The minimum direct gap and volume per atom of crystals that contain aluminium from calculation

The table below collects the minimum direct gap and volume per atom of 11 crystals that contain aluminium, all of which were calculated at the SCAN level with GPAW.

| crystal | structure | minimum direct gap (eV) | volume per atom (Å³) |
|---|---|---|---|
| Al3AsP2 | P3m1 | 2.9 | 21.2 |
| AlCuO2 | P6_3/mmc | 2.8 | 9.9 |
| GaAlAs2 | P3m1 | 1.1 | 22.8 |
| Al2BiAs | P-4m2 | 0.5 | 27.0 |
| GaAlP2 | P2/m | 1.0 | 20.8 |
| AlAgO2 | P6_3/mmc | 3.0 | 11.0 |
| AlGaAsP | Pmm2 | 1.8 | 21.6 |
| AlN | rock salt | 6.5 | 8.2 |
| LiAlO2 | P3m1 | 2.7 | 10.0 |
| ScAlN2 | P-4m2 | 3.4 | 12.3 |
| NaAlO2 | P6_3/mmc | 2.2 | 11.1 |

On the whole, the volume per atom and the minimum direct gap move in opposite directions: where the volume per atom is larger, the minimum direct gap is usually smaller. One departure from the trend concerns Al3AsP2 and NaAlO2. Although the volume per atom of Al3AsP2 is larger, at 21.2 Å³ compared with 11.1 Å³, its minimum direct gap is larger, 2.9 eV against 2.2 eV.